Using VASP 6.6.1 with PBEsol, we computed the volume per atom and density for a set of 13 crystals of space group P4/mmm, listed in the table that follows. One column, the mean atomic mass, is simply worked out from the formula rather than calculated.

| crystal | volume per atom (Å³) | mean atomic mass (u) | density (g/cm³) |
|---|---|---|---|
| MgBH5 | 5.8 | 5.7 | 1.64 |
| BeI2 | 34.2 | 87.6 | 4.26 |
| TiAl5 | 16.3 | 30.5 | 3.10 |
| NaLu | 29.9 | 99.0 | 5.49 |
| MgSi | 16.9 | 26.2 | 2.57 |
| Na3Cl | 28.8 | 26.1 | 1.50 |
| TlAu | 22.0 | 200.7 | 15.15 |
| LaBi | 30.9 | 173.9 | 9.35 |
| ScIn | 21.6 | 79.9 | 6.15 |
| SrLaF5 | 13.5 | 45.9 | 5.64 |
| ScTlBr4 | 29.4 | 94.8 | 5.35 |
| LaAl2Ru2Si | 18.8 | 70.5 | 6.24 |
| NaScI4 | 34.8 | 95.9 | 4.57 |

As a rule, though not without exceptions, a crystal with a higher mean atomic mass in this table also has a larger volume per atom. An exception to this trend shows up with TlAu and BeI2. Although TlAu has the higher mean atomic mass of the two (200.7 u against 87.6 u), its volume per atom is smaller, at 22.0 Å³ against 34.2 Å³. The same happens with SrLaF5 and Na3Cl. Although SrLaF5 has the higher mean atomic mass of the two (45.9 u versus 26.1 u), its volume per atom is smaller, with 13.5 Å³ for SrLaF5 against 28.8 Å³ for Na3Cl.